Crystals of space group Im-3m that contain tin: lattice parameter a and formation energy

VASP 6.6.1 calculations at the PBE level gave the lattice parameter a and formation energy of the 13 crystals of space group Im-3m that contain tin listed here. The column for mean atomic mass is derived from the formula alone.

| crystal | a (Å) | formation energy (eV/atom) | mean atomic mass (u) |
|---|---|---|---|
| Ba4TiSn3O12 | 8.300 | -2.40 | 57.27 |
| Ba4ZrSn3O12 | 8.397 | -2.47 | 59.43 |
| Ba4HfSn3O12 | 8.379 | -2.49 | 63.80 |
| Y4Co6OsSn6 | 8.583 | -0.32 | 94.81 |
| Dy3Fe6Sn2 | 9.225 | -0.12 | 96.36 |
| Cd4Ni3Sn3 | 9.230 | -0.04 | 98.18 |
| Tb4Fe7Sn6 | 8.689 | -0.17 | 102.29 |
| Ho4Mn7Sn6 | 8.837 | -0.19 | 103.33 |
| Dy4Ni6RhSn6 | 8.631 | -0.54 | 106.90 |
| Tb4CrGa6Sn6 | 9.107 | -0.41 | 106.96 |
| Lu4Co7Sn6 | 8.452 | -0.33 | 107.33 |
| Tm4CrGa6Sn6 | 9.047 | -0.34 | 109.31 |
| Tm4Ga6NiSn6 | 9.061 | -0.37 | 109.71 |

The lattice parameter a is largest for Cd4Ni3Sn3 (9.230 Å) and smallest for Ba4TiSn3O12 (8.300 Å). The formation energy tends to be higher where the lattice parameter a is larger. One exception: Tb4CrGa6Sn6 has a larger lattice parameter a than Y4Co6OsSn6 (9.107 Å against 8.583 Å), while its formation energy is lower (-0.41 eV/atom against -0.32 eV/atom). Series with one element replaced down its group: Ba4TiSn3O12 8.300 Å, Ba4ZrSn3O12 8.397 Å, Ba4HfSn3O12 8.379 Å. The lattice parameter a does not change monotonically.